**Crystals that contain tellurium: calculated mean nearest-neighbour distance, formation energy and density**

For 15 crystals that contain tellurium, the mean nearest-neighbour distance, formation energy and density given below were calculated with LDA using SIESTA 5.4.2. The mean atomic mass is not a result of the calculations. It follows from the formula.

```json
[
  {"crystal": "Rb2TeBr6", "structure": "Fm-3m", "mean nearest-neighbour distance (Å)": 2.924, "formation energy (eV/atom)": -1.482, "density (g/cm³)": 4.567, "mean atomic mass (u)": 86.44},
  {"crystal": "Mg5Te3Se2", "structure": "I-4m2", "mean nearest-neighbour distance (Å)": 2.666, "formation energy (eV/atom)": -0.995, "density (g/cm³)": 3.655, "mean atomic mass (u)": 66.23},
  {"crystal": "Mo4TeSe4S3", "structure": "Pm", "mean nearest-neighbour distance (Å)": 2.461, "formation energy (eV/atom)": -0.789, "density (g/cm³)": 6.562, "mean atomic mass (u)": 76.96},
  {"crystal": "ScAuTeS", "structure": "R3m", "mean nearest-neighbour distance (Å)": 2.490, "formation energy (eV/atom)": -0.737, "density (g/cm³)": 6.726, "mean atomic mass (u)": 100.40},
  {"crystal": "Zn4TeSeS2", "structure": "Pm", "mean nearest-neighbour distance (Å)": 2.338, "formation energy (eV/atom)": -0.641, "density (g/cm³)": 5.214, "mean atomic mass (u)": 66.53},
  {"crystal": "VMoTeSe3", "structure": "P3m1", "mean nearest-neighbour distance (Å)": 2.536, "formation energy (eV/atom)": -0.580, "density (g/cm³)": 6.967, "mean atomic mass (u)": 85.23},
  {"crystal": "Mo2Te2SeS", "structure": "P3m1", "mean nearest-neighbour distance (Å)": 2.555, "formation energy (eV/atom)": -0.529, "density (g/cm³)": 7.298, "mean atomic mass (u)": 93.02},
  {"crystal": "Zn2Cd2TeSe3", "structure": "R3m", "mean nearest-neighbour distance (Å)": 2.511, "formation energy (eV/atom)": -0.450, "density (g/cm³)": 5.662, "mean atomic mass (u)": 90.01},
  {"crystal": "SnPb4Te4Se", "structure": "R3m", "mean nearest-neighbour distance (Å)": 3.135, "formation energy (eV/atom)": -0.411, "density (g/cm³)": 8.122, "mean atomic mass (u)": 153.69},
  {"crystal": "Mo2Te3Se", "structure": "Pm", "mean nearest-neighbour distance (Å)": 2.658, "formation energy (eV/atom)": -0.336, "density (g/cm³)": 7.799, "mean atomic mass (u)": 108.95},
  {"crystal": "InSnBiTe4", "structure": "R3m", "mean nearest-neighbour distance (Å)": 3.033, "formation energy (eV/atom)": -0.261, "density (g/cm³)": 7.249, "mean atomic mass (u)": 136.13},
  {"crystal": "WMo3Te8", "structure": "Pm", "mean nearest-neighbour distance (Å)": 2.735, "formation energy (eV/atom)": -0.170, "density (g/cm³)": 8.382, "mean atomic mass (u)": 124.37},
  {"crystal": "Al2CuAgTe4", "structure": "Ama2", "mean nearest-neighbour distance (Å)": 2.571, "formation energy (eV/atom)": -0.169, "density (g/cm³)": 5.392, "mean atomic mass (u)": 91.97},
  {"crystal": "Hg5Te4Se", "structure": "Imm2", "mean nearest-neighbour distance (Å)": 2.726, "formation energy (eV/atom)": -0.125, "density (g/cm³)": 8.157, "mean atomic mass (u)": 159.23},
  {"crystal": "PtMoTe4", "structure": "P-6m2", "mean nearest-neighbour distance (Å)": 2.719, "formation energy (eV/atom)": -0.067, "density (g/cm³)": 9.064, "mean atomic mass (u)": 133.57}
]
```

A higher mean atomic mass tends to go with a higher formation energy in this table. The tendency does not hold for SnPb4Te4Se and Al2CuAgTe4. Although SnPb4Te4Se has the higher mean atomic mass, 153.69 u compared with 91.97 u, its formation energy of -0.411 eV/atom is lower than the -0.169 eV/atom of Al2CuAgTe4. PtMoTe4 has the highest formation energy in the table, -0.067 eV/atom, and Rb2TeBr6 the lowest, -1.482 eV/atom. Rb2TeBr6 and VMoTeSe3 have nearly the same mean atomic mass, 86.44 u and 85.23 u, but clearly different formation energies, -1.482 eV/atom and -0.580 eV/atom.